# Calculated distance to the site's neighbours and change in volume per atom for point defects in crystals that contain selenium

For 15 point defects in crystals that contain selenium, we calculated the distance to the site's neighbours and change in volume per atom with SevenNet-l3i5, running SevenNet. Here is what came out.

```
crystal      crystal structure                                                              defect  mean distance to neighbours (Å)  change in volume (%)
Zn3Hg3TeSe5               P3m1                                                            6.67% Bi                             2.87                   0.4
Al4Te2SeS                   Pm                   12.5% Sn, +0.5% biaxial strain in the (100) plane                             2.65                   1.5
CuAgHgSiSe4                I-4                                          Au-doped, cell of 32 atoms                             2.65                  −1.1
Mg4TeSeS2                 Imma                                          Br-doped, cell of 32 atoms                             2.99                   2.3
Na5H7Se4O18                P-1                                           S-doped, cell of 34 atoms                             1.50                  −2.1
BeSe                  wurtzite  As-doped, −3% biaxial strain in the (0001) plane, cell of 36 atoms                             2.21                   0.2
Be2GaCuSe4               I-42m                                          Ag-doped, cell of 32 atoms                             2.58                   2.0
Cd8SeS7                   Cmmm                                                             14.3% P                             2.75                   0.7
Cr4InCuSe8               F-43m                                          As-doped, cell of 28 atoms                             2.49                   0.0
Cd2SeS                   P-4m2                                           N-doped, cell of 24 atoms                             2.20                  −3.5
Zn3CdSeS3                  R3m                                          Ga-doped, cell of 32 atoms                             2.37                  −1.3
ZnSe                  wurtzite                                           N-doped, cell of 36 atoms                             1.96                  −2.9
CdSe               zinc blende                                          Ag-doped, cell of 32 atoms                             2.66                  −0.3
Mg2ZnSe2S                I-4m2                                                            11.1% As                             2.65                   0.9
SnSeS                       C2                                          Ti-doped, cell of 24 atoms                             2.57                  −2.1
```

At the top end of the distance to the site's neighbours column is Br-doped Mg4TeSeS2 (2.99 Å), and at the bottom end is S-doped Na5H7Se4O18 (1.50 Å). As a rough rule here, the larger the change in volume per atom, the larger the distance to the site's neighbours. Compare Ag-doped Be2GaCuSe4 with Zn3Hg3TeSe5 with 6.67% Bi. The change in volume per atom is larger for Ag-doped Be2GaCuSe4 (2.0 % against 0.4 %), but the distance to the site's neighbours of Ag-doped Be2GaCuSe4 is smaller (2.58 Å against 2.87 Å). The mean distance to the site's neighbours is 2.84 Å among the 3 crystals that contain tellurium and 2.38 Å among those that don't.